Using VASP with LDA, the mean nearest-neighbour distance and density were calculated for 17 crystals of space group Pmm2 that contain nitrogen, and the results are gathered in the table.

```
crystal     mean nearest-neighbour distance (Å)  density (g/cm³)
YSc2InN4                                  2.241            6.021
ZrWN2                                     2.185           11.680
Zr2TeN                                    2.492            7.698
Al2B2PN3                                  1.727            3.306
TaWSiN                                    2.277           13.100
WMoN2                                     2.152           12.924
Al2B2AsPN2                                1.828            3.012
Al3Ga5N8                                  1.883            5.410
Ga4AsN3                                   2.009            6.192
WMo3N2                                    2.071           11.867
Al2Ga2PN3                                 1.971            4.399
Al2In2PN3                                 2.032            5.092
InB3PN3                                   1.570            3.846
NbVCN                                     1.973            6.322
TiVN2                                     2.051            6.019
Al3InN4                                   1.910            4.615
ZrTiMo2N4                                 2.129            8.054
```

- The largest mean nearest-neighbour distance in the table belongs to Zr2TeN (2.492 Å), and the smallest to InB3PN3 (1.570 Å).
- Looking down the table, the crystals with a larger mean nearest-neighbour distance mostly show a higher density as well.
- YSc2InN4 does not fit this tendency: its mean nearest-neighbour distance is larger than that of WMo3N2 (2.241 Å against 2.071 Å), yet its density is lower (6.021 g/cm³ against 11.867 g/cm³).
- A close match in mean nearest-neighbour distance does not guarantee a similar density. For YSc2InN4 and TaWSiN, the mean nearest-neighbour distance is 2.241 Å and 2.277 Å, while the density is 6.021 g/cm³ and 13.100 g/cm³.